# Calculated density, formation energy and lattice parameter a of crystals of space group Pa-3 that contain tellurium

The density, formation energy and lattice parameter a of 6 crystals of space group Pa-3 that contain tellurium were calculated with r2SCAN in VASP and are tabulated below.

```
crystal  density (g/cm³)  formation energy (eV/atom)   a (Å)
ReTe2             10.542                       0.205  6.5274
PdTe2              8.105                      -0.295  6.6671
RhTe2              8.660                      -0.440  6.5003
MgTe2              5.237                      -0.712  7.0775
CaTe2              4.500                      -1.211  7.5816
SnTe2O6            5.072                      -1.372  8.5060
```

RhTe2 has the smallest lattice parameter a (6.5003 Å), and SnTe2O6 the largest (8.5060 Å). Density and lattice parameter a tend to move in opposite directions, a higher density mostly going with a smaller lattice parameter a. ReTe2 departs from this: its density is higher than that of RhTe2 (10.542 g/cm³ against 8.660 g/cm³), yet its lattice parameter a is larger (6.5274 Å against 6.5003 Å).